## Crystals of space group Cmmm, calculated Fermi velocities

The following Fermi velocities values were obtained from GPAW calculations with PW91. The set comprised 6 crystals of space group Cmmm. The geometries used were taken from prior relaxations with PBE. Unlike the other columns, the mean atomic mass came directly from the composition.

```
crystal,mean Fermi velocity (×10⁵ m/s),mean atomic mass (u)
TaAg,5.58,144.41
NbV,3.98,71.92
TiTaSi2,4.59,71.25
HfTiSi2,3.88,70.63
ZrTiSi2,3.65,48.82
TiVSi2,3.32,38.74
```

TaAg came out with the highest Fermi velocity, 5.58 ×10⁵ m/s. At the other end, TiVSi2 gave 3.32 ×10⁵ m/s. As a rule, where the Fermi velocity was higher, the mean atomic mass was higher too. The trend did not hold for TiTaSi2 compared with NbV. Although TiTaSi2 had the higher Fermi velocity (4.59 ×10⁵ m/s versus 3.98 ×10⁵ m/s), its mean atomic mass (71.25 u) was lower than that of NbV (71.92 u).